The table below lists the maximum zone-centre phonon frequency without LO shift and formation energy of 8 crystals that contain nickel, as calculated with PET-OMat-S in UPET.

\begin{tabular}{lrrr}
\hline
crystal & structure & max. phonon at Γ, no LO shift (cm⁻¹) & formation energy (eV/atom) \\
\hline
ScMnNi2P2 & Pmc2\_1 & 396 & -0.84 \\
NiPtSi2 & P4mm & 393 & -0.48 \\
Al2Ni3P & R-3m & 471 & -0.48 \\
Co4Ni4Si3Ge & Pm & 392 & -0.42 \\
Al2Ga2Ni7 & P-6m2 & 377 & -0.36 \\
NiPdIr2Ge4 & Pm & 260 & -0.34 \\
MnFeNi3Pd3 & Pmm2 & 243 & -0.11 \\
Fe5Co2Ni3 & P2/m & 286 & -0.02 \\
\hline
\end{tabular}

The two properties tend to move in opposite directions: where the formation energy is higher, the maximum zone-centre phonon frequency without LO shift is usually lower. One exception is Al2Ni3P compared with ScMnNi2P2. Although the formation energy of Al2Ni3P is higher, at −0.48 eV/atom against −0.84 eV/atom, its maximum zone-centre phonon frequency without LO shift of 471 cm⁻¹ is higher than the 396 cm⁻¹ of ScMnNi2P2. Among all entries, Fe5Co2Ni3 shows the highest formation energy and ScMnNi2P2 the lowest formation energy, with values of −0.02 eV/atom and −0.84 eV/atom respectively.